# Table of band gaps for crystals that contain bismuth

This table gives band gaps for 13 crystals that contain bismuth. The values are not measured. They were calculated with GLLB-SC, using GPAW. Before these calculations, the structures had been relaxed with PBEsol, which is a different method. The column with the mean atomic mass was not calculated. It is obtained from the formula of each crystal.

\begin{tabular}{lrrr}
\hline
crystal & structure & mean atomic mass (u) & band gap (eV) \\
\hline
Ge2Bi2Te5 & Cm & 133.47 & 0.646 \\
MoBi2O6 & Cmce & 67.77 & 0.652 \\
GePbBi2Te5 & P1 & 148.42 & 0.718 \\
WBi2O6 & Cmce & 77.53 & 1.480 \\
BaMg2Bi2 & P-3m1 & 120.78 & 1.545 \\
K3Bi & P6\_3/mmc & 81.57 & 1.732 \\
Li2NbBiO6 & R-3 & 41.18 & 3.106 \\
Bi2O3 & Fdd2 & 93.19 & 3.108 \\
ScBiO3 & P4mm & 60.39 & 3.112 \\
Cs2AgBiCl6 & Fm-3m & 79.54 & 3.143 \\
NaBiO3 & R-3 & 55.99 & 3.191 \\
LiTi2BiO6 & R3 & 40.76 & 4.287 \\
MgTiBi2O6 & R-3 & 58.61 & 4.412 \\
\hline
\end{tabular}

The largest band gap in the table belongs to MgTiBi2O6 (4.412 eV), and the smallest to Ge2Bi2Te5 (0.646 eV). The table shows a tendency for the mean atomic mass to decrease as the band gap increases. Some crystals do not fit this tendency. Compare Bi2O3 and MoBi2O6. Bi2O3 has the larger band gap, 3.108 eV against 0.652 eV. Its mean atomic mass, however, is higher: 93.19 u against 67.77 u.